The maximum atomic spin moment and gap between filled and empty levels of 16 point defects in crystals that contain arsenic follow, all computed in VASP with r2SCAN.

| crystal | crystal structure | defect | max. spin moment of an atom (μB) | gap between filled and empty levels (eV) |
|---|---|---|---|---|
| InAs | zinc blende | 12.5% Mn | 4.099 | 0.0 |
| RbCa2AsSe | I-4m2 | P-doped, cell of 25 atoms | 0.311 | 0.0 |
| Al5In2As4P3 | R3m | Si-doped, cell of 42 atoms | 0.110 | 0.0 |
| Sr2As | I4/mmm | Ge-doped, cell of 30 atoms | 0.038 | 0.0 |
| Al2In2Sb3As | Pmm2 | 25% Ti | 0.925 | 0.0 |
| K3Ag3As2 | R-3m | Ge-doped, cell of 32 atoms | 0.223 | 0.0 |
| Al6SbAs5 | P3m1 | Ti-doped, cell of 48 atoms | 0.846 | 0.0 |
| AlInAsP | R3m | As vacancy (next to 3 Al and 1 In), cell of 31 atoms | 0.064 | 0.0 |
| Ga3AsP2 | Cm | Ga vacancy (site 4 of 6), cell of 35 atoms | 0.183 | 0.0 |
| BAs | zinc blende | As interstitial, cell of 33 atoms | 0.303 | 0.1 |
| Al4As3P | P-43m | Ni-doped, cell of 32 atoms | 1.331 | 0.2 |
| NaBeAs | P6_3/mmc | B-doped, cell of 24 atoms | 0.264 | 0.2 |
| Al4SbAs3 | Pmm2 | Sb interstitial, cell of 33 atoms | 0.223 | 0.2 |
| Al2GaAsP2 | I-4m2 | 10% Pb | 0.111 | 0.2 |
| NaMgAs | P4/nmm | As interstitial, cell of 49 atoms | 0.158 | 0.4 |
| Li3AsO4 | Pmn2_1 | N-doped, cell of 32 atoms | 0.584 | 1.6 |

The table shows no consistent connection between gap between filled and empty levels and maximum atomic spin moment. Splitting the table gives a mean maximum atomic spin moment of 1.300 μB for the 4 crystals that contain indium and 0.381 μB for the rest. The maximum atomic spin moment ranges from 0.038 μB for Ge-doped Sr2As to 4.099 μB for InAs with 12.5% Mn.